Table of layer spacing, energy above the bulk and density of states near the Fermi level for sheets that contain iodine

Listed here are 10 sheets that contain iodine with their layer spacing, energy above the bulk and density of states near the Fermi level, calculated at the PBE+D3(BJ) level using GPAW.

| crystal | form | layer spacing (Å) | energy above the bulk (J/m²) | DOS within 0.2 eV of the Fermi level (states/eV per atom) |
|---|---|---|---|---|
| LaYC2I2 | 2 layers | 10.5818 | 0.258 | 0.29 |
| YCI | 2 layers | 10.3760 | 0.287 | 0.28 |
| Hg2PI | 3 layers | 7.6958 | 0.312 | 0.07 |
| Hf2As2IBr | 2 layers | 8.1150 | 0.337 | 0.09 |
| AlCuAsI | 4 layers | 6.9994 | 0.560 | 0.37 |
| WMoAs2I2 | 2 layers | 12.8820 | 0.595 | 0.41 |
| PtPI | 2 layers | 5.4338 | 0.812 | 0.43 |
| RhAsI | 3 layers | 5.4077 | 0.827 | 0.56 |
| IrAsI | 3 layers | 5.3906 | 0.833 | 0.56 |
| TaMoAs2I2 | 2 layers | 6.3859 | 0.928 | 0.41 |

WMoAs2I2 has the largest layer spacing in the table, at 12.8820 Å, while IrAsI has the smallest, at 5.3906 Å. The table shows a general trend of lower energies above the bulk in crystals with larger layer spacings. Compared with Hg2PI, WMoAs2I2 has a larger layer spacing, 12.8820 Å against 7.6958 Å. Its energy above the bulk, however, is higher: 0.595 J/m² for WMoAs2I2 and 0.312 J/m² for Hg2PI. Another case I found runs against the trend as well. For TaMoAs2I2 the layer spacing is 6.3859 Å and for RhAsI it is 5.4077 Å, so TaMoAs2I2 has the larger layer spacing. Even so, the energy above the bulk of TaMoAs2I2, 0.928 J/m², is higher than that of RhAsI, 0.827 J/m².